**Maximum atomic spin moment and maximum gap near the Fermi level computed for point defects in crystals that contain strontium**

Calculations with HSE06 in VASP yielded the maximum atomic spin moment and maximum gap near the Fermi level of 15 point defects in crystals that contain strontium, which are listed below. The structures entering these calculations had been optimized with PBEsol.

```
crystal      crystal structure                                       defect  max. spin moment of an atom (μB)  max. gap near the Fermi level (eV)
SrTiO3        cubic perovskite                                       25% Gd                               6.8                               3.611
Sr2ZrTiO6                 I4/m                                      16.7% F                               0.8                               2.785
SrTi2PbO6                 P4mm                                     8.33% Cl                               0.7                               1.744
BaSrTi2O6                 I4mm                                      8.33% N                               0.6                               1.249
Ba5SrO6                   C2/m   Ba vacancy (site 1 of 3), cell of 23 atoms                               0.4                               3.352
Ba2SrTi3O9                Amm2                 Ba vacancy, cell of 29 atoms                               0.4                               2.732
BaSr2O3                  P-3m1                 Sr vacancy, cell of 23 atoms                               0.3                               3.368
Sr2SbCl                   P3m1   Sr vacancy (6-fold site), cell of 35 atoms                               0.2                               1.271
SrGa2Te2Se2               Cccm                 Ga vacancy, cell of 27 atoms                               0.2                               1.547
SrCu2S2                 I4/mmm             H interstitial, cell of 46 atoms                               0.1                               0.823
SrLa2P2Cl2                  Cc   La vacancy (site 2 of 2), cell of 27 atoms                               0.1                               1.069
Sr6HfO8                  Fm-3m                                     12.5% Br                               0.0                               2.142
Sr3AsCl3                 Pm-3m                 Cl vacancy, cell of 27 atoms                               0.0                               1.000
NaSrAs                   P-62m                   Se-doped, cell of 27 atoms                               0.0                               1.019
SrMg2Sb2                 P-3m1  middle pair of Al dopants, cell of 30 atoms                               0.0                               0.791
```

The maximum gap near the Fermi level ranges from 0.791 eV for SrMg2Sb2 (middle pair of Al dopants) to 3.611 eV for SrTiO3 with 25% Gd. For most of the crystals, a larger maximum atomic spin moment goes together with a larger maximum gap near the Fermi level. Not all crystals follow this pattern. The maximum atomic spin moment is larger for SrTi2PbO6 with 8.33% Cl (0.7 μB) than for the Sr vacancy in BaSr2O3 (0.3 μB), whereas the maximum gap near the Fermi level of SrTi2PbO6 with 8.33% Cl (1.744 eV) is smaller than that of the Sr vacancy in BaSr2O3 (3.368 eV). For the 8 crystals that contain oxygen, the mean maximum gap near the Fermi level amounts to 2.623 eV. The remaining crystals average 1.074 eV.